# Effective hole mass and minimum direct gap across crystals that contain nitrogen

VASP 6.6.1 calculations with mBJ give the effective hole mass and minimum direct gap of the 19 crystals that contain nitrogen listed here. All crystal structures had been relaxed with r2SCAN prior to these calculations.

```
crystal            hole mass (mₑ)  minimum direct gap (eV)
In3BN4 (Pm)                 0.361                     1.08
Sc3AlGaN5 (I4mm)            0.406                     1.34
YSc3Al2N6 (Pmm2)            0.449                     1.43
YSc2N3 (C2/c)               0.403                     1.61
TaAgN2 (R-3m)               0.427                     1.74
YIn4N5 (I4/m)               0.654                     1.85
AlGa4In3N8 (Pm)             0.621                     1.87
Sc3Al2GaN6 (Pmm2)           0.508                     1.91
YSc2Al3N6 (Amm2)            0.536                     1.95
Sc3Al2InN6 (Pmm2)           0.529                     1.96
YHfNO2 (Pmma)               0.590                     1.98
Sc4AlIn3N8 (Pm)             0.583                     2.21
Sc3AlIn3N7 (Cm)             0.835                     2.21
AgNO3 (R-3c)                3.148                     2.48
ZnGeN2 (Pna2_1)             0.638                     2.96
LuScIn2N4 (P2/m)            0.502                     2.98
ScGa5N6 (R3)                0.741                     3.39
ScAl3Ga4N8 (Pm)             0.855                     3.82
Hf3Si3N8 (R3)               2.093                     3.92
```

Extremes of effective hole mass: AgNO3 at 3.148 mₑ and In3BN4 at 0.361 mₑ. Crystals with a larger minimum direct gap mostly have a larger effective hole mass as well. Compared with YIn4N5, LuScIn2N4 has a larger minimum direct gap, 2.98 eV against 1.85 eV, but a smaller effective hole mass, 0.502 mₑ against 0.654 mₑ.